The maximum atomic spin moment and degree of spin polarisation near the Fermi level of 14 crystals of space group P3m1 are tabulated below. I obtained them from calculations with PBEsol, carried out in Quantum ESPRESSO. Before these calculations, all structures had been relaxed with PBE.

| crystal | max. spin moment of an atom (μB) | degree of spin polarisation (%) |
|---|---|---|
| Co7Ir3 | 1.846 | 17.3 |
| NiCu | 0.531 | 51.9 |
| Co7Pd3 | 1.993 | 66.9 |
| NiRu | 0.326 | 10.4 |
| CrWN2 | 1.455 | 45.2 |
| HfCrWC3 | 1.679 | 23.3 |
| NiPt | 0.861 | 65.3 |
| YScTi2O6 | 0.667 | 83.6 |
| CrRuN2 | 1.542 | 11.5 |
| ZrTiNbO6 | 0.407 | 97.9 |
| HfCr2CN2 | 2.176 | 48.1 |
| CrW3N4 | 1.470 | 9.5 |
| CrFeCN | 1.319 | 20.4 |
| HfTiCrN3 | 1.875 | 7.1 |

Comparing maximum atomic spin moment with degree of spin polarisation near the Fermi level across these crystals gives no recognisable trend. Averaged over the 7 crystals that contain chromium, the degree of spin polarisation near the Fermi level is 23.6 %, against 56.2 % for the rest.